## Computed elastic constant C44, formation energy and maximum zone-centre phonon frequency without LO shift across crystals of space group P3m1

Calculated with PET-OMat-S in UPET, the elastic constant C44, formation energy and maximum zone-centre phonon frequency without LO shift of 14 crystals of space group P3m1 are collected in the table below.

```
crystal      C44 (GPa)  formation energy (eV/atom)  max. phonon at Γ, no LO shift (cm⁻¹)
ZrHf4NbN6       173.45                      −1.680                                533.36
ScAl2InN4        66.87                      −1.038                                773.87
Al3NiCu          72.95                      −0.433                                373.49
Al6CoNiCu2       74.33                      −0.416                                363.72
GaAlAs2          33.33                      −0.402                                345.15
Ta3Co2NiSi3      52.86                      −0.322                                349.30
NiAgAu4Sn6       26.02                      −0.169                                226.37
InNiAu2Sn        10.02                      −0.026                                151.74
Al4CoCu3         33.86                      −0.020                                323.27
Cu7SiGe          22.51                       0.003                                269.62
Co5CuPt2         63.11                       0.029                                282.89
MgGa2AgGe2       12.73                       0.041                                190.85
Si14GeC          50.43                       0.138                                707.63
CoSnN2           13.28                       0.366                                492.90
```

The highest elastic constant C44 in the table belongs to ZrHf4NbN6, at 173.45 GPa, and the lowest to InNiAu2Sn, at 10.02 GPa. As the elastic constant C44 increases, the formation energy mostly decreases. Si14GeC and InNiAu2Sn run against this tendency: Si14GeC has the higher elastic constant C44 (50.43 GPa against 10.02 GPa), yet its formation energy is higher, 0.138 eV/atom against −0.026 eV/atom. Likewise, the elastic constant C44 of Co5CuPt2 is higher than that of GaAlAs2, 63.11 GPa against 33.33 GPa, yet the formation energy of Co5CuPt2 is higher, 0.029 eV/atom against −0.402 eV/atom. The 3 crystals that contain nitrogen have a mean elastic constant C44 of 84.53 GPa, the others one of 41.10 GPa.